# Crystals that contain phosphorus, calculated volume per atom and minimum optical phonon frequency

For 11 crystals that contain phosphorus, volume per atom and minimum optical phonon frequency were calculated with GFN1-xTB, using tblite. Mean atomic masses come from the formulas, not from the calculations.

```
crystal     structure  mean atomic mass (u)  volume per atom (Å³)  min. optical phonon at Γ (cm⁻¹)
Al6AsP5          Pmm2                    33                  21.4                            68.83
Al2Ga2BP5         R3m                    36                  20.0                            59.85
Al5GaSbP5          Cm                    40                  22.1                            39.31
AlGa2SbP4       P-4m2                    52                  23.4                           −57.77
Ga4AsP3         P-4m2                    56                  22.9                            65.72
AlGa2In3P6       P3m1                    58                  24.0                            32.64
AlGa5As4P2       Pmm2                    61                  23.1                            47.95
GaIn3P4           R3m                    67                  25.3                            39.67
InP              Pa-3                    73                  23.9                            29.61
In6AsP5            Pm                    77                  26.8                            32.18
In2AsP         Pmn2_1                    84                  27.3                            23.29
```

A smaller volume per atom is mostly found in crystals whose minimum optical phonon frequency is higher. Compare GaIn3P4 and AlGa2SbP4: the minimum optical phonon frequency is higher for GaIn3P4 (39.67 cm⁻¹, against −57.77 cm⁻¹), but the volume per atom is larger (25.3 Å³, against 23.4 Å³). The highest minimum optical phonon frequency belongs to Al6AsP5 (68.83 cm⁻¹), the lowest to AlGa2SbP4 (−57.77 cm⁻¹). Imaginary phonon frequencies appear in the table with a minus sign. Their presence means the structure cannot be stable in this form. These calculations do not show whether all of these crystals can be made. Some exist only on paper.